The table that follows reports the outward shift of the neighbours and maximum shift of a host atom of 7 point defects in crystals that contain indium, each calculated with PBEsol in VASP 6.6.1.

| crystal | crystal structure | defect | mean outward shift of neighbours (Å) | max. shift of a host atom (Å) |
|---|---|---|---|---|
| Ga4InSb5 | R3m | Ga vacancy (site 3 of 4), cell of 29 atoms | −0.34 | 0.440 |
| Al2GaInP4 | R3m | P vacancy (next to 1 Al and 3 In), cell of 31 atoms | −0.21 | 0.314 |
| Al3In2P5 | Imm2 | Al vacancy (site 1 of 2), cell of 29 atoms | −0.19 | 0.305 |
| InAg6Sn | P4/mmm | In-on-Sn antisite, cell of 32 atoms | −0.01 | 0.013 |
| Al2GaIn2As5 | R3m | Al-on-As antisite (next to 4 In), cell of 30 atoms | 0.00 | 0.166 |
| GaInTe2 | R-3m | Te-on-In antisite, cell of 28 atoms | 0.06 | 0.068 |
| In2SbAs | P3m1 | Sb-on-In antisite (next to 1 As and 3 Sb), cell of 36 atoms | 0.12 | 0.208 |

The outward shift of the neighbours and the maximum shift of a host atom largely run against each other, so a larger outward shift of the neighbours mostly comes with a smaller maximum shift of a host atom. Compare the Sb-on-In antisite in In2SbAs with the In-on-Sn antisite in InAg6Sn. The outward shift of the neighbours is larger for the Sb-on-In antisite in In2SbAs (0.12 Å against −0.01 Å), but the maximum shift of a host atom of the Sb-on-In antisite in In2SbAs is larger (0.208 Å against 0.013 Å). The largest outward shift of the neighbours in the table belongs to the Sb-on-In antisite in In2SbAs (0.12 Å), and the smallest belongs to the Ga vacancy in Ga4InSb5 (−0.34 Å).